**Computed maximum atomic spin moment and density of states near the Fermi level across films that contain nickel**

For 15 films that contain nickel, the maximum atomic spin moment and density of states near the Fermi level were calculated with r2SCAN using VASP 6.6.1. The results are given below. The crystal structures had been relaxed beforehand with PBEsol.

| crystal | crystal structure | film | max. spin moment of an atom (μB) | DOS within 0.2 eV of the Fermi level (states/eV per atom) |
|---|---|---|---|---|
| MnFe3NiPt(110) | P4mm | 7.2 Å | 3.846 | 0.74 |
| MnFeNi(110) | Pmmm | 4.0 Å | 3.619 | 0.78 |
| FeNi(100) | Pmmn | 7.5 Å | 3.149 | 0.75 |
| Fe3Ni2(10-11) | R-3m | 9.9 Å | 3.086 | 1.00 |
| Fe2Ni5(100) | C2/m | 15.0 Å | 3.015 | 0.93 |
| Fe5Ni2(100) | C2/m | 4.1 Å | 2.984 | 0.88 |
| Fe2Ni(110) | Cmme | 3.5 Å | 2.959 | 0.65 |
| Fe3NiP2(100) | Pmn2_1 | 5.3 Å | 2.745 | 0.63 |
| CoNiPt(110) | I4mm | 3.7 Å | 2.163 | 1.01 |
| CoNiRu(11-20) | P3m1 | 3.8 Å | 2.030 | 1.15 |
| Co3Ni2Ru(110) | Pmmm | 4.1 Å | 1.996 | 0.93 |
| NiPd(11-20) | WC type | 9.3 Å | 1.063 | 0.94 |
| CoNiSi2(110) | Pmm2 | 4.3 Å | 0.971 | 0.48 |
| NiCu(11-20) | WC type | 8.6 Å | 0.797 | 0.72 |
| Al2Ni9Ge(0001) | P-3m1 | 6.1 Å | 0.457 | 0.82 |

At 3.846 μB, the maximum atomic spin moment of MnFe3NiPt(110) is the largest in the set. That of Al2Ni9Ge(0001), 0.457 μB, is the smallest. The maximum atomic spin moment and the density of states near the Fermi level show no clear relation in this table.